Calculations with PBEsol in VASP yield the work function and density of states near the Fermi level for 14 films with (0001) faces. These values make up the table.

| crystal | crystal structure | film | work function (eV) | DOS within 0.2 eV of the Fermi level (states/eV per atom) |
|---|---|---|---|---|
| Li2AgP(0001) | P6_3/mmc | 11.4 Å | 1.94 | 0.1 |
| Sc(0001) | hcp | 15.3 Å | 3.54 | 2.4 |
| Zr3Ti2(0001) | – | 13 Å, Ti at the surface | 3.98 | 1.4 |
| Zr3Al(0001) | – | 10 Å, Zr at the surface | 4.09 | 1.5 |
| In(0001) | P6_3/mmc | 5.4 Å | 4.09 | 0.7 |
| TiW2(0001) | CdI2 type | 8.2 Å | 4.12 | 1.0 |
| AlGaInAu2(0001) | – | 13 Å, Al at the surface | 4.17 | 0.4 |
| CrSn2(0001) | P6_422 | 12.4 Å | 4.19 | 0.8 |
| VSi2(0001) | P6_222 | 16.9 Å | 4.20 | 0.8 |
| TaNbSi4(0001) | – | 9 Å, Ta at the surface | 4.22 | 0.8 |
| Ti3Sn(0001) | P6_3/mmc | 4.7 Å | 4.33 | 2.0 |
| Cu3Sn(0001) | P6_3/mmc | 4.3 Å | 4.48 | 0.5 |
| AgAu2(0001) | – | 14 Å, Au at the surface | 5.09 | 0.3 |
| CoPd(0001) | – | 8 Å, Pd at the surface | 5.20 | 1.0 |

The work function ranges from 1.94 eV for Li2AgP(0001) to 5.20 eV for CoPd(0001). In these data, the density of states near the Fermi level and the work function appear unrelated.